Using VASP 6.6.1 with PBE, we calculated the change in volume per atom and distance to the site's neighbours for 11 point defects in crystals that contain niobium. The table shows what came out.

| crystal | crystal structure | defect | change in volume (%) | mean distance to neighbours (Å) |
|---|---|---|---|---|
| Nb2O5 | C2/c | W-doped, cell of 28 atoms | -0.3 | 1.9718 |
| TaNb3Al12 | Pmmm | 8.33% Ge | -0.1 | 2.8502 |
| Nb3Pb | Pm-3n | Bi-doped, cell of 32 atoms | 0.1 | 3.0029 |
| Ta3Nb3Ru2C4 | P-3m1 | 16.7% Ge | 0.5 | 2.9760 |
| ZrNbO4 | P-4m2 | N-doped, cell of 24 atoms | 0.7 | 2.0883 |
| TaNb2N3 | P-6m2 | 16.7% C | 0.9 | 2.2321 |
| Li2NbSbO6 | R3 | Ni-doped, cell of 40 atoms | 1.1 | 2.0884 |
| TaNbC2 | P-3m1 | 12.5% Sb | 1.3 | 2.2227 |
| Nb4AlC3 | P6_3/mmc | 12.5% Hf | 1.3 | 2.2246 |
| Ta2Nb2AsP3 | Cm | 25% Hf | 1.5 | 2.6051 |
| Hf2Ti2NbC5 | R3m | 20% B | 2.2 | 2.3357 |

Sorting by distance to the site's neighbours leaves the change in volume per atom without a clear pattern. Averaged over the 4 crystals that contain carbon, the change in volume per atom is 1.3 %. For the rest it is 0.6 %. Of the crystals in the table, Hf2Ti2NbC5 with 20% B has the largest change in volume per atom, at 2.2 %, and W-doped Nb2O5 has the smallest change in volume per atom, at -0.3 %.